The elastic constant C44, maximum atomic spin moment and elastic constant C12 of 8 crystals with the spinel structure were calculated with PBEsol in the unnamed code, and the results are collected in the following table. Unlike the other columns, the mean atomic mass needs no calculation of this kind, since it follows from the formula.

| crystal | C44 (GPa) | max. spin moment of an atom (μB) | mean atomic mass (u) | C12 (GPa) |
|---|---|---|---|---|
| MgTi2O4 | 69 | 0.09 | 26.3 | 155.5 |
| TiFe2O4 | 53 | 3.35 | 31.9 | 158.3 |
| In2CuO4 | 53 | 0.59 | 51.0 | 129.2 |
| Cr2CdS4 | 42 | 2.66 | 49.2 | 77.7 |
| In2FeS4 | 39 | 3.05 | 59.1 | 63.0 |
| MgCr2Se4 | 34 | 2.81 | 63.5 | 63.0 |
| Cr2CdSe4 | 33 | 2.80 | 76.0 | 64.2 |
| Cr2CdTe4 | 24 | 2.94 | 103.8 | 47.2 |

The elastic constant C12 is highest for TiFe2O4, at 158.3 GPa, and lowest for Cr2CdTe4, at 47.2 GPa. Broadly speaking, the crystals with a higher elastic constant C44 are also those with a higher elastic constant C12, though the link is a tendency rather than a rule. One exception is In2FeS4 compared with Cr2CdSe4. Its elastic constant C44 of 39 GPa exceeds the 33 GPa of Cr2CdSe4, while its elastic constant C12 of 63.0 GPa is lower than the 64.2 GPa of Cr2CdSe4.